PET-OMat-S calculations with UPET were performed for 15 crystals that contain iodine, and the resulting elastic constant C13, elastic constant C44 and volume per atom are given in the table.

```
crystal	C13 (GPa)	C44 (GPa)	volume per atom (Å³)
Cs2GePbI6 (P4/mmm)	7	4.73	48.093
CsSnI2Cl (P4/mmm)	7	5.43	44.942
BaNa2IN (P4/mmm)	11	19.11	27.324
Rb2CdSnI6 (P4/m)	11	6.18	44.732
Na2CaIN (P4/mmm)	15	28.13	23.388
Ba2PI (R-3m)	16	13.18	41.445
Cs2CdSnI6 (P4/m)	18	5.59	46.249
Mg2AsI (P3m1)	18	5.41	27.282
BaZrPI (R3m)	29	19.34	29.641
MgHf2IN3 (P4/mmm)	42	30.86	15.134
Co2IN (P3m1)	47	23.82	15.232
Hf2Sn2PI (P4mm)	52	23.66	22.624
Ni2AsI (P-6m2)	59	8.43	17.869
Ni2PI (P-6m2)	67	5.30	16.769
Co2PI (P-6m2)	74	5.86	15.917
```

With 48.093 Å³, the volume per atom of Cs2GePbI6 is the largest in the set. The smallest volume per atom, 15.134 Å³, is calculated for MgHf2IN3. In most cases, the elastic constant C13 is lower where the volume per atom is larger. An exception is provided by Cs2CdSnI6 and BaNa2IN: Cs2CdSnI6 has the larger volume per atom (46.249 Å³ against 27.324 Å³), yet its elastic constant C13 is higher (18 GPa against 11 GPa). Averaged over the 3 crystals that contain caesium, the volume per atom amounts to 46.428 Å³. The average over the rest of the table is 24.780 Å³.